# Calculated maximum zone-centre phonon frequencies without LO shift for crystals of three elements

For 12 crystals of three elements, the maximum zone-centre phonon frequencies without LO shift were calculated with PET-OMat-S, using UPET 0.3.1, and are listed in the table. The column for mean atomic mass needs no calculation, since the formula determines it.

| crystal | structure | mean atomic mass (u) | max. phonon at Γ, no LO shift (cm⁻¹) |
|---|---|---|---|
| ZnAgPt2 | P4/mmm | 140.85 | 206 |
| NaAsSe2 | R-3m | 63.96 | 215 |
| Co3Cu3Bi2 | Amm2 | 98.17 | 221 |
| CoNi2Pt | C2/m | 92.85 | 256 |
| NiPtRu2 | P3m1 | 113.98 | 270 |
| Mn2Fe3Ni3 | Pmm2 | 56.69 | 285 |
| YZn4Al8 | I4/mmm | 43.56 | 296 |
| RuMoSi | half-Heusler | 75.03 | 306 |
| Ta3VS10 | P4mm | 65.31 | 507 |
| GaIn4N5 | R3m | 59.90 | 616 |
| Ni3SeO6 | R3 | 35.10 | 626 |
| AlMoN2 | P3m1 | 37.74 | 868 |

- In most cases, a crystal whose mean atomic mass is higher has a lower maximum zone-centre phonon frequency without LO shift.
- The trend does not hold for NiPtRu2 and NaAsSe2. Although NiPtRu2 has a higher mean atomic mass (113.98 u versus 63.96 u), its maximum zone-centre phonon frequency without LO shift is higher, at 270 cm⁻¹ compared with 215 cm⁻¹.
- A further case is Ta3VS10 compared with Mn2Fe3Ni3. Although Ta3VS10 has the higher mean atomic mass (65.31 u versus 56.69 u), its maximum zone-centre phonon frequency without LO shift is higher, at 507 cm⁻¹ versus 285 cm⁻¹.
- The maximum zone-centre phonon frequency without LO shift is highest for AlMoN2 and lowest for ZnAgPt2, with values of 868 cm⁻¹ and 206 cm⁻¹.
- Of the crystals listed, 3 contain platinum. Their mean maximum zone-centre phonon frequency without LO shift is 244 cm⁻¹, compared with 438 cm⁻¹ for the others.